Table of maximum atomic spin moment and mean nearest-neighbour distance for films with (001) faces that contain boron

The values below are calculated, not measured. They give the maximum atomic spin moment and mean nearest-neighbour distance of 6 films with (001) faces that contain boron, from PBEsol runs in Quantum ESPRESSO 7.5.

| crystal | crystal structure | film | max. spin moment of an atom (μB) | mean nearest-neighbour distance (Å) |
|---|---|---|---|---|
| MnCoMoB4(001) | – | 12 Å, Mn at the surface | 0.96 | 1.936 |
| Fe2MoB4(001) | Immm | 12.5 Å | 1.58 | 1.933 |
| FeCoMoB4(001) | – | 12 Å, Fe at the surface | 1.52 | 1.932 |
| MnB(001) | Pnma | 8.1 Å | 2.09 | 1.926 |
| FeB(001) | Cmcm | 5.9 Å | 1.63 | 1.918 |
| Mg2MnB6(001) | C2/m | 6.1 Å | 2.27 | 1.873 |

In most cases, a crystal with a larger mean nearest-neighbour distance has a smaller maximum atomic spin moment. This is a tendency, not a law. Among the departures from this tendency is Fe2MoB4(001). Its mean nearest-neighbour distance of 1.933 Å exceeds the 1.932 Å of FeCoMoB4(001), whereas its maximum atomic spin moment (1.58 μB) is larger than the 1.52 μB found for FeCoMoB4(001). The mean maximum atomic spin moment is 1.35 μB for the 3 crystals that contain molybdenum, and 2.00 μB for the rest. Mg2MnB6(001) has the largest maximum atomic spin moment in the table, 2.27 μB. MnCoMoB4(001) has the smallest, 0.96 μB.